Films with (10-10) faces that contain nickel: maximum atomic spin moment and density of states near the Fermi level

Here we look at 10 films with (10-10) faces that contain nickel. Their maximum atomic spin moment and density of states near the Fermi level were calculated with PBEsol, using VASP, and are given in the table.

| crystal | crystal structure | film | max. spin moment of an atom (μB) | DOS within 0.2 eV of the Fermi level (states/eV per atom) |
|---|---|---|---|---|
| InNi3(10-10) | P6_3/mmc | 4.6 Å | 0.395 | 1.31 |
| Ni(10-10) | hcp | 10.6 Å | 0.696 | 1.91 |
| NiPd(10-10) | P-3m1 | 4.6 Å | 0.820 | 1.91 |
| NiPt(10-10) | R-3m | 3.9 Å | 0.878 | 1.81 |
| Al6Co2NiRu3(10-10) | P-3m1 | 7.1 Å | 0.978 | 0.81 |
| CoNi(10-10) | R-3m | 4.2 Å | 1.841 | 1.41 |
| Co3Ni2Ir(10-10) | P-3m1 | 6.6 Å | 1.856 | 1.53 |
| Cr3Fe4Ni2(10-10) | – | 10 Å, Ni at the surface | 1.986 | 1.27 |
| FeNi(10-10) | R-3m | 5.7 Å | 2.852 | 1.14 |
| Cr3NiSb4(10-10) | P-3m1 | 10.3 Å | 3.073 | 0.61 |

In general, the density of states near the Fermi level goes down as the maximum atomic spin moment goes up, although not in every case. This does not hold for NiPt(10-10) and InNi3(10-10), though: the maximum atomic spin moment of NiPt(10-10) is larger (0.878 μB compared with 0.395 μB), yet its density of states near the Fermi level is higher than that of InNi3(10-10) (1.81 states/eV per atom compared with 1.31 states/eV per atom).